### Computed change in volume per atom and distance to the site's neighbours across iron-doped crystals that contain arsenic

In the following table, 10 iron-doped crystals that contain arsenic are compared by their change in volume per atom and distance to the site's neighbours, each value calculated with PBEsol in VASP.

| crystal | crystal structure | defect | change in volume (%) | mean distance to neighbours (Å) |
|---|---|---|---|---|
| In2AsP | R3m | Fe-doped, cell of 28 atoms | -2.74 | 2.332 |
| AlGaAsN | P3m1 | Fe-doped, cell of 32 atoms | -2.73 | 2.219 |
| AlGaIn2As4 | P-42m | Fe-doped, cell of 32 atoms | -1.99 | 2.380 |
| AlIn3As4 | P-43m | Fe-doped, cell of 32 atoms | -1.92 | 2.390 |
| Ga3AsP2 | P3m1 | Fe-doped, cell of 24 atoms | -1.76 | 2.217 |
| AlGa5Sb3As3 | R3 | Fe-doped, cell of 24 atoms | -1.23 | 2.459 |
| Ga2In2SbAs3 | R3m | Fe-doped, cell of 32 atoms | -1.20 | 2.404 |
| AlInAsP | P3m1 | Fe-doped, cell of 36 atoms | -0.80 | 2.363 |
| InAs | R-3m | Fe-doped, +0.8% biaxial strain in the (111) plane, cell of 32 atoms | -0.64 | 2.355 |
| Al2Ga2As3P | Pm | Fe-doped, cell of 32 atoms | -0.48 | 2.361 |

Among these crystals, the largest change in volume per atom belongs to Fe-doped Al2Ga2As3P (-0.48 %) and the smallest change in volume per atom to Fe-doped In2AsP (-2.74 %). No clear relation between change in volume per atom and distance to the site's neighbours appears in this table.